**Values of volume per atom and formation energy for crystals of space group Pm**

The following 13 crystals of space group Pm are shown with volume per atom and formation energy. The calculations used WC and were run in SIESTA.

| crystal | volume per atom (Å³) | formation energy (eV/atom) |
|---|---|---|
| AlInSbAs | 28.982 | -0.1889 |
| K4Na4AsPCl2 | 28.668 | -0.9248 |
| Ca4Cl5F3 | 18.663 | -3.2266 |
| ZrNbPd2Si4 | 15.672 | -0.5140 |
| NiPdPt2Ge4 | 15.632 | -0.4232 |
| HfTi3Si3Ge | 15.513 | -0.7943 |
| NiCu4AgSn2 | 14.563 | 0.0256 |
| NiPtSiGe | 14.261 | -0.5066 |
| NiPdSiGe | 14.066 | -0.4431 |
| TiCoNi2Ge4 | 13.984 | -0.2396 |
| Ni2Pd2Si3Ge | 13.754 | -0.4602 |
| TiNi2PtSi4 | 13.700 | -0.5247 |
| TiNbV2O8 | 10.492 | -2.7735 |

No clear link between formation energy and volume per atom appears in these data. Averaged over the 7 crystals that contain nickel, the volume per atom is 14.280 Å³. For the others it is 19.665 Å³.